Computed work function and mean nearest-neighbour distance across films with (001) faces

The table below lists the calculated work function and mean nearest-neighbour distance of 14 films with (001) faces. All values were obtained with PBEsol in GPAW 26.7.0.

```
crystal            crystal structure                     film  work function (eV)  mean nearest-neighbour distance (Å)
Mo(001)                            –   8 Å, Mo at the surface                4.07                                 2.63
HfSi2(001)                      Cmcm                    9.1 Å                4.38                                 2.53
Co(001)                          fcc                   12.2 Å                4.80                                 2.43
CoIrGe2(001)                    P2_1                    4.8 Å                4.76                                 2.37
InTe(001)                  rock salt                   12.3 Å                4.36                                 3.01
Ga3Os(001)                  P4_2/mnm                    6.7 Å                4.54                                 2.47
PtP2(001)                       Pa-3                    8.6 Å                5.28                                 2.24
Co2Ni2Cu(001)                      –  12 Å, Co at the surface                4.58                                 2.41
Ta3Si2Ge2Sn2(001)                  –  13 Å, Sn at the surface                3.98                                 2.61
YScAs2(001)                        –  12 Å, Sc at the surface                4.52                                 2.74
Pb(001)                            –   7 Å, Pb at the surface                3.84                                 3.45
AlCu3Sn(001)                       –  10 Å, Sn at the surface                4.43                                 2.48
Al4Co(001)                      I4/m                    5.7 Å                4.52                                 2.54
Pd(001)                          fcc                    3.9 Å                5.23                                 2.69
```

The mean nearest-neighbour distance ranges from 2.24 Å for PtP2(001) to 3.45 Å for Pb(001). When the crystals are compared pairwise, the one with the larger mean nearest-neighbour distance mostly has the smaller work function. Not every pair follows the rule. For Pd(001) the mean nearest-neighbour distance is 2.69 Å and for AlCu3Sn(001) it is 2.48 Å, yet the work function of Pd(001) (5.23 eV) is larger than that of AlCu3Sn(001) (4.43 eV).